I ran vdW-DF calculations in SIESTA for 9 crystals of space group P4/mmm. The table gives their lattice parameter a, density of states near the Fermi level and density. The mean atomic mass is simply taken from the composition.

```
crystal	a (Å)	DOS within 0.2 eV of the Fermi level (states/eV per atom)	density (g/cm³)	mean atomic mass (u)
TiNbAl2Ru4	4.3926	0.66	8.3	75
LiMgH2	3.8188	0.23	1.1	8
Mn2Cr2C	3.7666	1.21	6.9	45
ZrNbC2	3.2837	0.33	6.9	52
HfNbC2	3.2627	0.32	10.0	74
HfTiN2	3.1603	0.44	9.5	64
NbAl3Ni2	2.9099	0.43	5.7	49
TaAl3Ni2	2.9000	0.41	7.4	63
TaAl	2.8548	0.37	10.0	104
```

Crystals with a higher density mostly have a higher mean atomic mass as well. It is a tendency, not a strict rule. Compare Mn2Cr2C with NbAl3Ni2. Mn2Cr2C has the higher density of the two, 6.9 g/cm³ against 5.7 g/cm³. Its mean atomic mass is still lower, 45 u against 49 u. The lower density of NbAl3Ni2 comes from how much room its atoms take. Its volume per atom is 14.16 Å³, compared with 10.90 Å³ for Mn2Cr2C. This holds even though its atoms are heavier. Density is mean atomic mass divided by volume per atom, and here the volume ratio is larger than the mass ratio.